### Table of minimum optical phonon frequency, Poisson's ratio and density for crystals that contain tin

The minimum optical phonon frequency, Poisson's ratio and density below were calculated for 9 crystals that contain tin with PET-MAD-S 1.6, using UPET 0.3.1.

| crystal | min. optical phonon at Γ (cm⁻¹) | Poisson's ratio | density (g/cm³) |
|---|---|---|---|
| Cu2AgSn (Heusler) | 101 | 0.390 | 9.374 |
| Sn3Se2S (Immm) | -103 | 0.359 | 5.697 |
| CsSnI2Br (Pmmm) | 20 | 0.352 | 4.437 |
| Ni3Sn2P2 (R-3m) | -27 | 0.341 | 7.249 |
| RbSnAs (P6_3mc) | 37 | 0.254 | 4.614 |
| CuAgPdSn (Pmn2_1) | 50 | 0.395 | 10.155 |
| Si5Sn7 (C2) | 52 | 0.269 | 4.738 |
| Si4SnC (Imm2) | 116 | 0.257 | 3.661 |
| GeSn3C2 (Cmc2_1) | 59 | 0.263 | 6.436 |

At 0.395, the Poisson's ratio of CuAgPdSn is the highest in the table. At 0.254, that of RbSnAs is the lowest. Where the density is higher, the Poisson's ratio is usually higher too. One exception is GeSn3C2 compared with CsSnI2Br: a higher density (6.436 g/cm³ against 4.437 g/cm³), but a lower Poisson's ratio (0.263 against 0.352). In this table a negative frequency denotes an imaginary mode. Its presence means the structure is unstable as given.